The table below lists the maximum shift of a host atom, defect formation energy and outward shift of the neighbours of 9 point defects in crystals that contain carbon, calculated with SevenNet-l3i5 in SevenNet.

```
crystal	crystal structure	defect	max. shift of a host atom (Å)	defect formation energy (eV)	mean outward shift of neighbours (Å)
WSiC2	P6_3mc	W vacancy, cell of 31 atoms	0.17	2.60	0.030
Si4Ge2SnC3	Cm	C vacancy (site 1 of 3), cell of 29 atoms	0.69	1.43	0.088
Si3C2	R-3m	C vacancy (site 2 of 2), cell of 39 atoms	0.13	2.21	-0.117
Hf4C3N	Pm-3m	Hf vacancy (next to 4 C and 2 N), cell of 31 atoms	0.14	6.98	0.100
GeC	P6_3mc	Ge vacancy (site 1 of 2), cell of 31 atoms	0.43	6.23	0.365
Nb3WC4	Pm-3m	W-on-Nb antisite, cell of 32 atoms	0.09	1.19	-0.027
Ti4Al2WC3	R3m	W-on-Al antisite (next to 6 Al and 6 Ti), cell of 40 atoms	0.05	1.84	-0.021
TaMoCN	P3m1	Ta vacancy, cell of 35 atoms	0.17	1.59	0.119
Zr4CN3	Pm-3m	C-on-N antisite, cell of 32 atoms	0.02	1.48	-0.015
```

Crystals with a larger maximum shift of a host atom generally have a larger outward shift of the neighbours as well, although the trend is not without exceptions. Compare the C vacancy in Si3C2 with the C-on-N antisite in Zr4CN3: the former has the larger maximum shift of a host atom, at 0.13 Å against 0.02 Å, but its outward shift of the neighbours of -0.117 Å is smaller than the -0.015 Å of the C-on-N antisite in Zr4CN3. Of the crystals listed, the C vacancy in Si4Ge2SnC3 has the largest maximum shift of a host atom (0.69 Å) and the C-on-N antisite in Zr4CN3 the smallest (0.02 Å).

The energies below are for neutral defects, taking the pure elements as the source and sink of the exchanged atoms.